The table lists the mean nearest-neighbour distance and maximum atomic spin moment of 7 films with (010) faces, calculated with PBEsol in GPAW.

\begin{tabular}{lrrrr}
\hline
crystal & crystal structure & film & mean nearest-neighbour distance (Å) & max. spin moment of an atom (μB) \\
\hline
NbMn(010) & Cmmm & 13.4 Å & 2.54 & 1.59 \\
FeCo(010) & – & 10 Å, Fe at the surface & 2.39 & 2.78 \\
NbMnP(010) & Pnma & 7.1 Å & 2.37 & 2.67 \\
Mn2AsP(010) & Pmc2\_1 & 11.8 Å & 2.27 & 2.79 \\
MgFeF4(010) & Cmmm & 3.4 Å & 1.97 & 3.56 \\
CrPbO4(010) & Cmmm & 13.4 Å & 1.95 & 1.99 \\
FeNiB2(010) & – & 7 Å, Fe at the surface & 1.93 & 1.90 \\
\hline
\end{tabular}

In this table, the maximum atomic spin moment and the mean nearest-neighbour distance are not related in any clear way. The maximum atomic spin moment ranges from 1.59 μB for NbMn(010) to 3.56 μB for MgFeF4(010).